Here we have 10 crystals that contain bismuth. For each one the table gives the density of states near the Fermi level and density. These are calculated values, from WC runs in SIESTA.

| crystal | DOS within 0.2 eV of the Fermi level (states/eV per atom) | density (g/cm³) |
|---|---|---|
| SrBi (Cmcm) | 0.71 | 6.846 |
| InBi (NiAs type) | 0.59 | 8.812 |
| La2TiBiO6 (P4/mmm) | 0.51 | 7.105 |
| CuAu2Bi (Heusler) | 0.49 | 14.750 |
| Ni3Sn2Bi2 (C2/m) | 0.48 | 10.252 |
| KFe2BiAs (I4mm) | 0.47 | 6.785 |
| LiCu4Bi2P (P4/mmm) | 0.32 | 7.153 |
| Zn3BiP (Pmm2) | 0.25 | 6.664 |
| Ba2NbBiO6 (P4/mmm) | 0.11 | 7.096 |
| GaBi (zinc blende) | 0.10 | 7.134 |

Now compare density and density of states near the Fermi level. In this table there is no clear relation between them. Which crystal has the highest density? It is CuAu2Bi, at 14.750 g/cm³. The lowest belongs to Zn3BiP, at 6.664 g/cm³. A similar density does not mean a similar density of states near the Fermi level. La2TiBiO6 and Ba2NbBiO6 show this. The density is 7.105 g/cm³ against 7.096 g/cm³, but the density of states near the Fermi level is 0.51 states/eV per atom against 0.11 states/eV per atom.